The table lists the work function, mean nearest-neighbour distance and density of states near the Fermi level of 14 films with (110) faces that contain carbon, as calculated at the r2SCAN level with the unnamed code.

```
crystal         crystal structure                     film  work function (eV)  mean nearest-neighbour distance (Å)  DOS within 0.2 eV of the Fermi level (states/eV per atom)
Ta3W2C5(110)                    –    8 Å, W at the surface                 4.7                                2.000                                                      0.526
TaC(110)                rock salt                   11.0 Å                 4.0                                2.173                                                      0.342
Hf2TiC3(110)               I4/mmm                    6.8 Å                 4.0                                2.196                                                      0.167
TiTaC2(110)                P4/mmm                   13.3 Å                 3.8                                2.151                                                      0.291
ZrHfC2(110)                P4/mmm                    7.0 Å                 3.7                                2.274                                                      0.152
NbC(110)                rock salt                    9.4 Å                 3.7                                2.163                                                      0.375
ZrC(110)                rock salt                    8.3 Å                 3.5                                2.267                                                      0.400
TaVC2(110)                 P4/mmm                    4.4 Å                 3.5                                2.058                                                      0.451
Ti2CN(110)                 P4/mmm                    8.6 Å                 3.4                                2.070                                                      0.251
Ti4CO(110)                 I4_1md                    4.9 Å                 3.3                                2.027                                                      1.127
Zr2Ta3C5(110)                   –   8 Å, Zr at the surface                 3.1                                2.060                                                      0.236
Hf3CN2(110)                I4/mmm                    4.6 Å                 2.6                                2.196                                                      0.440
Sr2La3C10(110)                  –  14 Å, Sr at the surface                 2.3                                1.732                                                      0.220
LaC2(110)                  I4/mmm                   14.0 Å                 2.2                                1.740                                                      0.310
```

No clear relation between the mean nearest-neighbour distance and the density of states near the Fermi level is apparent in this table. Among the crystals listed, the density of states near the Fermi level is highest for Ti4CO(110), at 1.127 states/eV per atom, and lowest for ZrHfC2(110), at 0.152 states/eV per atom.